Elastic constant C12 and band gap of crystals that contain silicon

Values of elastic constant C12 and band gap for 6 crystals that contain silicon follow. They were calculated with PBE in Quantum ESPRESSO 7.5.

| crystal | C12 (GPa) | band gap (eV) |
|---|---|---|
| SiC7 (P-43m) | 144 | 2.7 |
| SiPbC2 (I-42d) | 85 | 1.5 |
| RuSi (P2_13) | 162 | 0.2 |
| SiGe3 (P-4m2) | 17 | 0.2 |
| CaSi2 (P4_332) | 57 | 0.0 |
| NiRuSi (half-Heusler) | 194 | 0.0 |

These entries show no clear dependence of the band gap on the elastic constant C12.